This table records the band gap, effective hole mass and effective electron mass calculated for 6 crystals that contain lead. SIESTA was used with revPBE throughout. Structural relaxation had been done beforehand with PBEsol. The column of mean atomic mass was derived from the formulas alone.

```
crystal              band gap (eV)  mean atomic mass (u)  hole mass (mₑ)  electron mass (mₑ)
Pb4TeSe2S (P4mm)               0.4                143.30             0.2                0.73
Cs2Pb2I3Br3 (Pmm2)             1.5                130.06             0.1                0.43
Zn2Pb2Te2SeS (P3m1)            0.7                113.92             0.5                0.34
Cs2Pb2Br3Cl3 (Pmm2)            1.9                102.63             0.2                0.34
Ba2TiPbO6 (P4/mmm)             0.6                 62.57             1.3                0.29
CdPbS2O6 (Pm)                  2.7                 47.97             1.6                1.05
```

Where the effective hole mass was larger, the mean atomic mass was usually lower. One counterexample was Pb4TeSe2S, whose effective hole mass of 0.2 mₑ was larger than that of Cs2Pb2I3Br3, at 0.1 mₑ. Its mean atomic mass, 143.30 u, was nevertheless higher than the 130.06 u found for Cs2Pb2I3Br3. Of the crystals in the table, CdPbS2O6 had the largest effective hole mass, at 1.6 mₑ, and Cs2Pb2I3Br3 the smallest, at 0.1 mₑ.